For each of 7 crystals that contain oxygen, the transverse speed of sound, mean nearest-neighbour distance and longitudinal speed of sound were calculated with SevenNet-0, using SevenNet 0.13.0, and are entered in the table.

| crystal | transverse speed of sound (km/s) | mean nearest-neighbour distance (Å) | longitudinal speed of sound (km/s) |
|---|---|---|---|
| Ba2TiRuO6 (P4/mmm) | 3.394 | 2.18 | 6.20 |
| ZrSiGeSnO8 (Pmmm) | 4.179 | 1.92 | 7.80 |
| Li2Ga2TeO3 (C2) | 2.049 | 1.98 | 4.18 |
| Nb3VO8 (Immm) | 3.205 | 2.03 | 6.79 |
| NaLi3Ta4O12 (R32) | 3.390 | 2.02 | 5.78 |
| KSrHfBiO6 (P4_2/mmc) | 3.397 | 2.26 | 5.77 |
| MnIn4FeO8 (F-43m) | 2.579 | 2.13 | 5.46 |

Of all entries, KSrHfBiO6 shows the largest mean nearest-neighbour distance (2.26 Å) and ZrSiGeSnO8 the smallest (1.92 Å). Between the longitudinal speed of sound and the mean nearest-neighbour distance there is no clear connection in this set.